## Calculated band gaps for crystals that contain calcium

The table lists the band gaps of 21 crystals that contain calcium, calculated with HSE06 in VASP. We take the crystal structures from an earlier relaxation with PBEsol. We obtain the mean atomic mass from the formula, not from the calculations.

```
crystal              structure  mean atomic mass (u)  band gap (eV)
CaHg2Sb2                 P-3m1                 137.0            0.0
CaHfTe3                   Pnma                 120.3            0.7
CaAuAs                P6_3/mmc                 104.0            0.0
Ca2TeSe                 P4/nmm                  71.7            2.3
CaLi3GaTe4               P-43m                  71.2            1.4
Sr2Ca2AsPBr2            I4/mmm                  65.1            0.4
SrCaPb2O6               P4/mmm                  63.8            0.0
CaZnSbF                 P4/nmm                  61.6            1.0
CaTi3Pb2O9                P4mm                  49.5            3.0
Ca4As2S                   P3m1                  48.9            0.0
Ca3ZrHf2O9              P4/mmm                  47.5            5.1
SrCaHfTiO6                Pmm2                  45.0            4.4
SrCaTiSnO6                Pmmm                  39.0            4.5
BaSrCa2F8                 P2/m                  38.1            8.7
SrCaZrTiO6               F-43m                  36.3            4.0
CaS                  rock salt                  36.1            3.4
CaTi2SnO6                 P4mm                  35.1            2.1
Ca2TiSnO6                Fm-3m                  34.3            4.9
CaClF                   P4/nmm                  31.5            7.3
CaTiO3        cubic perovskite                  27.2            3.3
CaCrO4                I4_1/amd                  26.0            3.6
```

Of the crystals, 3 contain fluorine. Their mean band gap is 5.7 eV, compared with 2.4 eV for the rest. In most pairs of crystals, the one with the larger band gap has the lower mean atomic mass.

Compare Ca3ZrHf2O9 with CaTiO3: Ca3ZrHf2O9 has the larger band gap (5.1 eV versus 3.3 eV) but the higher mean atomic mass (47.5 u versus 27.2 u). Likewise, BaSrCa2F8 shows a larger band gap than CaCrO4 (8.7 eV versus 3.6 eV) and still has a mean atomic mass (38.1 u) that is higher than that of CaCrO4 (26.0 u).